Below you'll find density and mean nearest-neighbour distance for 13 crystals that contain tellurium. These are calculated values. I used VASP with r2SCAN. The mean atomic mass column comes straight from the formula, not from the calculations.

| crystal | density (g/cm³) | mean nearest-neighbour distance (Å) | mean atomic mass (u) |
|---|---|---|---|
| Pb3TeSe2 (Immm) | 8.02 | 3.0992 | 151.2 |
| Ge4Bi3SbTe10 (Pm) | 6.42 | 2.8439 | 128.6 |
| Ge2BiSb3Te8 (C222) | 6.38 | 3.0063 | 124.3 |
| GaGe2SbTe5 (Cm) | 5.71 | 2.7216 | 108.3 |
| Cu2HgSiTe4 (I-42m) | 6.42 | 2.5964 | 108.3 |
| SbAsTe2Se (Imm2) | 6.18 | 2.8440 | 106.2 |
| Cd3SnTeSe3 (P3m1) | 5.29 | 2.7259 | 102.6 |
| MnCu2SnTe4 (I-42m) | 5.73 | 2.6286 | 101.4 |
| V4GaTe8 (F-43m) | 6.20 | 2.6620 | 99.6 |
| ZnTe (rock salt) | 6.80 | 2.8666 | 96.5 |
| Gd2TeO2 (I4/mmm) | 7.94 | 2.5142 | 94.8 |
| BaLaAgTeO6 (F-43m) | 6.92 | 2.1593 | 60.8 |
| Al2TeS (Fmmm) | 3.45 | 2.5663 | 53.4 |

Mean nearest-neighbour distance and mean atomic mass tend to go together. Where the mean nearest-neighbour distance is larger, the mean atomic mass is usually higher too. It doesn't hold for every pair. ZnTe has a mean nearest-neighbour distance of 2.8666 Å and Cu2HgSiTe4 one of 2.5964 Å. Still, the mean atomic mass of ZnTe (96.5 u) is lower than that of Cu2HgSiTe4 (108.3 u).